This table collects calculated density and volume per atom for 12 crystals that contain oxygen. The calculations used PET-OMat-S and were carried out in UPET. Mean atomic masses are taken from the chemical formulas, not from the calculations.

```
crystal    structure  density (g/cm³)  mean atomic mass (u)  volume per atom (Å³)
Zr2HfTiO8      P-42m             6.72                    45                11.046
Cu2O3          Pn-3m             5.62                    35                10.346
Na2CoSiO4       C2/m             4.13                    25                 9.899
Ba2WO5          Pnma             6.94                    67                16.104
NaCoO2      P6_3/mmc             4.90                    28                 9.644
HfSnO4          R-3m             8.97                    60                11.148
GeSn3O8         Pmmm             6.45                    46                11.947
La2LuScO6         Pm             5.92                    59                16.666
Ba2SrO3         Cmcm             5.65                    68                20.108
CaCrO4      I4_1/amd             3.05                    26                14.177
IrRu3O8         P2/m             8.06                    52                10.702
KClO4          F-43m             2.06                    23                18.614
```

As a rule, the density rises as the mean atomic mass rises, although individual crystals deviate. The tendency does not hold for Ba2SrO3 and IrRu3O8. Although Ba2SrO3 has a higher mean atomic mass (68 u against 52 u), its density is lower (5.65 g/cm³ against 8.06 g/cm³). Ba2SrO3 has the heavier atoms of the two and is still less dense than IrRu3O8. Each atom takes up more room (20.108 Å³ against 10.702 Å³), and this accounts for the difference. HfSnO4 shows the highest density in the table (8.97 g/cm³). The lowest density belongs to KClO4 (2.06 g/cm³).